Crystals that contain zinc: bulk modulus and shear modulus

For each of 12 crystals that contain zinc, bulk modulus and shear modulus are given. These were obtained with SevenNet-0+D3(BJ), run in SevenNet.

```
crystal       structure  bulk modulus (GPa)  shear modulus (GPa)
ZnO           rock salt               189.3                   48
MgZnSi2O6            R3               172.3                   94
ZnGeN2              R3m               162.5                   66
ZnCdSiGeO6           R3               161.0                   51
ZnO            P4_2/mnm               127.6                   28
MgZnCdO3             Cm               115.5                   30
Mg2ZnCd2HgO6         Cm               105.2                   24
ZnAl2SiAs4        I-42m                69.7                   26
ZnSe             P6_3mc                64.9                   22
ZnAl2Se2S2         Cmm2                50.5                   25
MgZnCd2Se4         P3m1                50.0                   13
ZnGa2Se2S2         Cmm2                47.9                   23
```

At 94 GPa, the shear modulus of MgZnSi2O6 is the highest in the table. The lowest is that of MgZnCd2Se4, at 13 GPa. A higher bulk modulus mostly goes with a higher shear modulus here. The trend is not followed by ZnO (rock salt) and ZnGeN2. The bulk modulus of ZnO (rock salt) is higher (189.3 GPa, against 162.5 GPa for ZnGeN2), while the shear modulus of ZnO (rock salt), at 48 GPa, is lower than the 66 GPa of ZnGeN2.